A table of minimum direct gap and ionisation energy for films that contain germanium

Consider the 10 films that contain germanium in the table below, whose minimum direct gap and ionisation energy have been obtained from HSE06@PBE calculations run in GPAW. Before these calculations, the structures were relaxed with r2SCAN, a different method.

| crystal | crystal structure | film | minimum direct gap (eV) | ionisation energy (eV) |
|---|---|---|---|---|
| SiGe3(010) | Imm2 | 6.5 Å, H-capped | 1.535 | 4.802 |
| GeSnTe2(010) | Cm | 8.6 Å | 1.194 | 4.919 |
| Ge2SnTe2Se(11-20) | P3m1 | 8.4 Å | 1.317 | 5.053 |
| GeTe(11-20) | R3m | 6.3 Å | 1.082 | 5.216 |
| Ge2TeSe(010) | Cm | 6.1 Å | 1.283 | 5.314 |
| Si3Ge2(001) | C2/m | 5.4 Å, H-capped | 2.963 | 5.712 |
| SiGe(11-20) | wurtzite | 3.9 Å, H-capped | 4.083 | 5.923 |
| Li2GePbS4(100) | I-42m | 6.5 Å | 2.825 | 6.888 |
| Al4GeO8(001) | C2/m | 22.7 Å | 3.992 | 7.891 |
| GeO2(0001) | P3_221 | 5.7 Å | 3.999 | 9.468 |

The minimum direct gap is largest for SiGe(11-20), at 4.083 eV, and smallest for GeTe(11-20), at 1.082 eV. The ionisation energy and the minimum direct gap tend to rise together: where the ionisation energy is higher, the minimum direct gap is usually larger too. GeTe(11-20) and SiGe3(010) go against this tendency. GeTe(11-20) has the higher ionisation energy (5.216 eV against 4.802 eV), yet its minimum direct gap is smaller: 1.082 eV against 1.535 eV.